Using LDA as implemented in VASP 6.6.1, the formation energy and mean nearest-neighbour distance were computed for 11 crystals that contain gallium. The table summarizes these values.

| crystal | structure | formation energy (eV/atom) | mean nearest-neighbour distance (Å) |
|---|---|---|---|
| GaIn3Se3S | P3m1 | -0.5061 | 2.55 |
| Ga2In2SbAs3 | Amm2 | -0.1808 | 2.52 |
| GaIn5As6 | Pm | -0.2125 | 2.55 |
| GaInAs2 | P3m1 | -0.2306 | 2.48 |
| GaIn3Te2Se2 | Cm | -0.3548 | 2.62 |
| YSc6GaN8 | Pm | -1.9884 | 2.17 |
| GaAl3As4 | R3m | -0.4271 | 2.44 |
| GaAl3N4 | P-43m | -1.4924 | 1.89 |
| ScGa2InO6 | P-6m2 | -2.6002 | 1.96 |
| La2ScGaO6 | P4/mmm | -3.4085 | 2.09 |
| Ga3InSbP3 | R3m | -0.2286 | 2.42 |

Crystals with a larger mean nearest-neighbour distance tend to have a higher formation energy as well, although the relation is not strict. The comparison of GaIn3Se3S with Ga3InSbP3 runs against this pattern. Although GaIn3Se3S has a larger mean nearest-neighbour distance (2.55 Å versus 2.42 Å), its formation energy of -0.5061 eV/atom is lower than that of Ga3InSbP3 (-0.2286 eV/atom).

GaIn3Te2Se2 and Ga2In2SbAs3 also do not follow the tendency. Of the two, GaIn3Te2Se2 has the larger mean nearest-neighbour distance, 2.62 Å against 2.52 Å. Its formation energy, however, is lower, at -0.3548 eV/atom against -0.1808 eV/atom for Ga2In2SbAs3. Of all the entries, La2ScGaO6 shows the lowest formation energy and Ga2In2SbAs3 the highest, with values of -3.4085 eV/atom and -0.1808 eV/atom respectively.